### Change in volume per atom, distance to the site's neighbours and substitution energy calculated for boron-doped crystals that contain carbon

For each of 8 boron-doped crystals that contain carbon, the following table gives the change in volume per atom, distance to the site's neighbours and substitution energy as calculated with PBE in VASP 6.6.1.

<table>
<tr><th>crystal</th><th>crystal structure</th><th>defect</th><th>change in volume (%)</th><th>mean distance to neighbours (Å)</th><th>substitution energy (eV)</th></tr>
<tr><td>SiC</td><td>P3m1</td><td>B-doped, cell of 40 atoms</td><td>1.096</td><td>1.956</td><td>2.028</td></tr>
<tr><td>Si5GeC6</td><td>P3m1</td><td>B-doped, cell of 48 atoms</td><td>0.819</td><td>1.971</td><td>1.592</td></tr>
<tr><td>HfSi4C5</td><td>I-4</td><td>B-doped, cell of 40 atoms</td><td>1.088</td><td>2.024</td><td>1.767</td></tr>
<tr><td>ZrNb3Si2C6</td><td>P3m1</td><td>B-doped, cell of 36 atoms</td><td>1.124</td><td>2.054</td><td>0.858</td></tr>
<tr><td>Si3C</td><td>P-4m2</td><td>B-doped, cell of 32 atoms</td><td>0.778</td><td>2.059</td><td>−0.544</td></tr>
<tr><td>TaC</td><td>I4/mmm</td><td>B-doped, −1.6% biaxial strain in the (001) plane, cell of 32 atoms</td><td>0.328</td><td>2.227</td><td>0.216</td></tr>
<tr><td>Ta4WC5</td><td>R-3m</td><td>B-doped, cell of 40 atoms</td><td>0.391</td><td>2.250</td><td>0.006</td></tr>
<tr><td>NbWMoC3</td><td>P3m1</td><td>B-doped, cell of 24 atoms</td><td>0.796</td><td>2.257</td><td>0.934</td></tr>
</table>

There is a general tendency for the distance to the site's neighbours to be smaller where the substitution energy is higher. One deviation concerns B-doped NbWMoC3 and B-doped Si3C, where the substitution energy is higher for B-doped NbWMoC3 (0.934 eV, compared with −0.544 eV for B-doped Si3C) but the distance to the site's neighbours of B-doped NbWMoC3 (2.257 Å) is larger than that of B-doped Si3C (2.059 Å). At the upper end of the range of distance to the site's neighbours lies B-doped NbWMoC3 with 2.257 Å, and at the lower end B-doped SiC with 1.956 Å. Splitting the table into the 5 crystals that contain silicon and the rest gives mean values of distance to the site's neighbours of 2.013 Å and 2.245 Å, respectively.

Only neutral defects are considered here, and the atoms involved are exchanged with the pure elements.